# Crystals of space group P4/mmm that contain copper and their calculated elastic constant C44, elastic constant C33, volume per atom and elastic constant C11

The table below lists the elastic constant C44, elastic constant C33, volume per atom and elastic constant C11 of 11 crystals of space group P4/mmm that contain copper, all calculated with PBEsol in the unnamed plane-wave code.

```
crystal    C44 (GPa)  C33 (GPa)  volume per atom (Å³)  C11 (GPa)
Ta2CuW            69        311                 15.65      323.4
Ta2AlCu          121        247                 15.45      321.2
Ti3NbCu2          61        146                 14.91      149.2
Ti2CuW            66        226                 14.82      242.6
Ti2CuRu           71        220                 14.04      285.7
Zn2CuAg           78        132                 13.72      140.3
CuRu3            191        345                 12.97      488.6
VCu3             106        252                 11.69      281.2
AlNiCu2          100        226                 11.54      212.8
Al4Ni5Cu         128        234                 11.52      196.4
Mn6AlCuC2         84        404                 10.70      442.5
```

The highest elastic constant C33 in the table belongs to Mn6AlCuC2 (404 GPa), the lowest to Zn2CuAg (132 GPa). On the whole, the elastic constant C33 is higher where the elastic constant C11 is higher. Ti2CuRu and Al4Ni5Cu show that the rule can fail. The elastic constant C11 is higher for Ti2CuRu (285.7 GPa) than for Al4Ni5Cu (196.4 GPa), whereas the elastic constant C33 is lower for Ti2CuRu (220 GPa) than for Al4Ni5Cu (234 GPa). Taking the 3 crystals that contain titanium as one group and the rest as another, the mean elastic constant C33 comes to 197 GPa and 269 GPa.